## Films with (110) faces that contain copper: density of states near the Fermi level, work function and surface energy

For 13 films with (110) faces that contain copper, the density of states near the Fermi level, work function and surface energy were calculated with PBE, using VASP, and are given in the following table.

```
crystal        crystal structure    film  DOS within 0.2 eV of the Fermi level (states/eV per atom)  work function (eV)  surface energy (J/m²)
CoNiCuIr(110)               Pmm2   6.4 Å                                                        1.4                5.11                   1.88
La2CuSi(110)              P4/mmm   5.1 Å                                                        1.0                2.86                   0.69
TiZnNiCu(110)               P4mm   4.3 Å                                                        1.0                4.21                   1.34
ScCu(110)              CsCl type  13.8 Å                                                        0.9                3.55                   1.26
Ta2AlCu(110)                Pmmm   9.3 Å                                                        0.8                4.59                   2.05
Zr2CuOs(110)              P4/mmm   9.2 Å                                                        0.8                3.96                   1.60
YCu(110)               CsCl type  14.7 Å                                                        0.8                3.24                   1.05
FeCu3(110)                P4/mmm   7.2 Å                                                        0.6                4.42                   1.64
AlCu2Mo(110)              P4/mmm   3.9 Å                                                        0.6                4.30                   1.49
ZnCu(110)              CsCl type   4.2 Å                                                        0.5                4.40                   1.05
Al4CuPt(110)                Cmme   4.5 Å                                                        0.4                4.37                   1.10
Al2Cu(110)                  Immm   9.0 Å                                                        0.3                4.03                   0.69
Cu(110)                      fcc  14.2 Å                                                        0.3                4.34                   1.52
```

The work function and the surface energy tend to rise together across the table. The tendency does not hold for ZnCu(110) and Zr2CuOs(110). With a work function of 4.40 eV, ZnCu(110) exceeds Zr2CuOs(110) (3.96 eV), but the surface energy of ZnCu(110), 1.05 J/m², is lower than that of Zr2CuOs(110), 1.60 J/m².